The table below lists the work function, surface energy and density of states near the Fermi level of 10 films that contain nickel, all calculated with WC in SIESTA 5.4.2.

\begin{tabular}{lrrrrr}
\hline
crystal & crystal structure & film & work function (eV) & surface energy (J/m²) & DOS within 0.2 eV of the Fermi level (states/eV per atom) \\
\hline
VNi2(001) & Immm & 3.8 Å & 4.5 & 3.48 & 2.037 \\
NiRu(11-20) & R-3m & 5.2 Å & 4.3 & 3.15 & 2.098 \\
FeNi(110) & P4/mmm & 8.7 Å & 4.3 & 3.04 & 0.844 \\
Fe3Ni2(10-11) & R-3m & 9.9 Å & 4.2 & 3.03 & 1.176 \\
CoNiSi2(010) & Pmn2\_1 & 15.4 Å & 4.8 & 2.99 & 0.579 \\
NiCu(110) & P4/mmm & 3.5 Å & 4.9 & 2.52 & 1.772 \\
CoNi2(0001) & P-3m1 & 12.0 Å & 4.9 & 2.46 & 1.262 \\
ZnNi(110) & P4/mmm & 9.6 Å & 4.4 & 2.28 & 0.478 \\
NiTe(10-10) & NiAs type & 6.9 Å & 4.5 & 0.73 & 0.592 \\
KNi2Se2(100) & I4/mmm & 7.7 Å & 3.8 & 0.48 & 1.092 \\
\hline
\end{tabular}

No clear connection between the work function and the density of states near the Fermi level emerges from these data.